Table of maximum zone-centre phonon frequency without LO shift, density of states near the Fermi level and mean nearest-neighbour distance for crystals of three elements

The table lists the maximum zone-centre phonon frequency without LO shift, density of states near the Fermi level and mean nearest-neighbour distance of 10 crystals of three elements, all calculated with r2SCAN in VASP.

```
crystal,"max. phonon at Γ, no LO shift (cm⁻¹)",DOS within 0.2 eV of the Fermi level (states/eV per atom),mean nearest-neighbour distance (Å)
RbHgBr3 (cubic perovskite),149,0.1,3.0195
GaInBi2 (P3m1),176,0.1,2.8062
MgAlIr2 (Heusler),370,0.2,2.6235
Lu3InN (Pm-3m),441,0.4,2.5280
Ga2SbAs3 (P3m1),277,0.3,2.5002
Ta3AlC (Pm-3m),694,1.3,2.3130
SrPbO3 (cubic perovskite),635,0.1,2.2943
ScIn3C3 (P-6m2),527,0.6,2.1700
TiTaC (P3m1),626,0.9,2.1554
CdNi3C (Pm-3m),531,0.8,2.0741
```

The maximum zone-centre phonon frequency without LO shift ranges from 149 cm⁻¹ for RbHgBr3 to 694 cm⁻¹ for Ta3AlC. Where the mean nearest-neighbour distance is larger, the maximum zone-centre phonon frequency without LO shift tends to be lower. Compare Ta3AlC and CdNi3C. The mean nearest-neighbour distance of Ta3AlC is larger, 2.3130 Å against 2.0741 Å, but its maximum zone-centre phonon frequency without LO shift is higher: 694 cm⁻¹ against 531 cm⁻¹.